We ran PW91 calculations in GPAW for 8 crystals that contain iron and report their maximum atomic spin moments in the following table. The crystal structures were relaxed beforehand with PBE, a different method from the one used for these values. Keep in mind that the mean atomic mass comes from the formula alone, not from the calculations.

```
crystal    structure  mean atomic mass (u)  max. spin moment of an atom (μB)
Sc2AlFeO6        R-3                  26.9                             3.961
MnFe2O4       spinel                  32.9                             3.736
FeNiO2        P4/mmm                  36.6                             3.674
Fe2RuBiO6         R3                  51.8                             3.576
Fe2BiSbO6         Cm                  53.8                             3.842
Mn3Fe13       P4/mmm                  55.7                             2.339
MnFeNi5Pd       Amm2                  63.8                             3.356
LaFeSi        I4_1md                  74.3                             1.681
```

As a rule, the mean atomic mass tends to be lower where the maximum atomic spin moment is larger. Compare Fe2BiSbO6 and FeNiO2: Fe2BiSbO6 has a larger maximum atomic spin moment, 3.842 μB against 3.674 μB, and still its mean atomic mass of 53.8 u is higher than the 36.6 u of FeNiO2. For the 5 entries that contain oxygen, the maximum atomic spin moment averages 3.758 μB. The remaining entries average 2.459 μB.